SCAN calculations in VASP 6.6.1 supply the mean nearest-neighbour distance and density for the 12 crystals that contain tungsten of this table. The mean atomic mass is not a calculated result but follows from the formula.

```
crystal             mean nearest-neighbour distance (Å)  density (g/cm³)  mean atomic mass (u)
NbW2 (cubic Laves)                               2.7807            14.88                 153.5
WSe3 (P6/mmm)                                    2.4540             5.49                 105.2
TaW (Cmme)                                       2.7082            18.48                 182.4
WMoN2 (Imm2)                                     2.1621            12.70                  77.0
Nb3WO8 (Immm)                                    1.9948             6.94                  49.2
VWN2 (P-3m1)                                     2.0934            11.75                  65.7
Pt2W (I4/mmm)                                    2.7013            21.23                 191.3
WMo2 (CdI2 type)                                 2.7201            13.38                 125.2
AgW (Cmmm)                                       2.6472            15.07                 145.9
V2W3N5 (P-6m2)                                   2.1234            12.62                  72.3
Nb2W2Mo (I4/mmm)                                 2.7438            13.15                 129.9
W3Mo2N5 (P-6m2)                                  2.1647            13.34                  81.3
```

Crystals with a larger mean nearest-neighbour distance tend to have a higher mean atomic mass, though not in every case. Nb2W2Mo has a larger mean nearest-neighbour distance than Pt2W (2.7438 Å against 2.7013 Å). Its mean atomic mass, at 129.9 u, is nevertheless lower than the 191.3 u of Pt2W. A further exception: WMo2 has a larger mean nearest-neighbour distance than AgW (2.7201 Å against 2.6472 Å), while the mean atomic mass of WMo2 (125.2 u) is lower than that of AgW (145.9 u). For Pt2W and WMo2, the mean nearest-neighbour distance is close, at 2.7013 Å and 2.7201 Å. The mean atomic mass, at 191.3 u and 125.2 u, is not.